Calculations with HSE06 in the unnamed plane-wave code give the band gap and net spin moment per atom shown here. The set holds 9 crystals of space group R3. The structures were relaxed beforehand with PBEsol, a different method. The formula fixes the mean atomic mass. It is not an output of the calculations.

| crystal | mean atomic mass (u) | band gap (eV) | net moment per atom (μB) |
|---|---|---|---|
| TiAl2BiO6 | 40.7 | 0.0 | 0.1 |
| GaFe2BiO6 | 48.6 | 0.0 | 0.6 |
| Mn4SiGe3 | 58.2 | 0.0 | 1.3 |
| Al2RuBiO6 | 46.0 | 0.0 | 0.1 |
| Mn4Si3Ge | 47.1 | 0.0 | 1.1 |
| Mn2FeCuO6 | 32.5 | 0.8 | 0.1 |
| La2TiBiO6 | 63.1 | 1.5 | 0.1 |
| ScCrFeCoO6 | 30.8 | 3.1 | 0.8 |
| ScFeBi2O6 | 61.5 | 3.5 | 0.5 |

Knowing the band gap of a crystal here does not help predict its net spin moment per atom. Of the crystals listed, 5 contain bismuth. On average their net spin moment per atom is 0.3 μB, against 0.8 μB for the rest.